### Table of shear modulus, elastic constant C44, band gap and elastic constant C33 for crystals of space group R-3m

Below are 8 crystals of space group R-3m. For each, the shear modulus, elastic constant C44, band gap and elastic constant C33 are given. The values come from rev-vdW-DF2 calculations in Quantum ESPRESSO 7.5.

| crystal | shear modulus (GPa) | C44 (GPa) | band gap (eV) | C33 (GPa) |
|---|---|---|---|---|
| CdCl2 | 10.17 | 6 | 3.2 | 22.43 |
| La2GeBr2 | 14.38 | 10 | 0.4 | 27.67 |
| La2GeI2 | 13.97 | 10 | 0.4 | 31.01 |
| As2Te2Se | 24.84 | 23 | 0.3 | 38.42 |
| AlSiTe | 21.37 | 12 | 0.9 | 39.79 |
| AlSiSe | 21.97 | 11 | 1.2 | 41.09 |
| P2Te2Se | 26.33 | 19 | 0.3 | 41.17 |
| C | 117.30 | 5 | 0.0 | 42.86 |

The highest shear modulus belongs to C, at 117.30 GPa. The lowest shear modulus belongs to CdCl2, at 10.17 GPa. In most cases a higher shear modulus goes with a higher elastic constant C33. This is a tendency, not a law. Not every pair fits. For La2GeBr2 the shear modulus is 14.38 GPa and the elastic constant C33 is 27.67 GPa. For La2GeI2 they are 13.97 GPa and 31.01 GPa. The elastic constant C33 of La2GeBr2 is lower, although its shear modulus is higher.